### Calculated band gaps of crystals of space group I-4m2 that contain tin

In this section I turn to 7 crystals of space group I-4m2 that contain tin. Their band gaps, as listed below, come from calculations with LDA that I carried out in Quantum ESPRESSO 7.5. I have included the mean atomic mass for reference. It is taken from the formula, not computed.

| crystal | mean atomic mass (u) | band gap (eV) |
|---|---|---|
| ZrSiGeSnO8 | 36.55 | 3.11 |
| HfSiGeSnO8 | 43.83 | 2.44 |
| GeSn | 95.67 | 0.00 |
| Hf2SiSnO8 | 52.65 | 3.60 |
| SiGeSn2O8 | 38.84 | 1.94 |
| Sn2CO2 | 56.29 | 0.26 |
| Cd4SnSeS4 | 77.56 | 0.50 |

Looking down the table, I see that the crystals with a higher mean atomic mass mostly show a smaller band gap. Consider Hf2SiSnO8 and SiGeSn2O8. The mean atomic mass is 52.65 u for Hf2SiSnO8 and 38.84 u for SiGeSn2O8, so Hf2SiSnO8 has the higher mean atomic mass. Its band gap, however, is larger: 3.60 eV, as against 1.94 eV.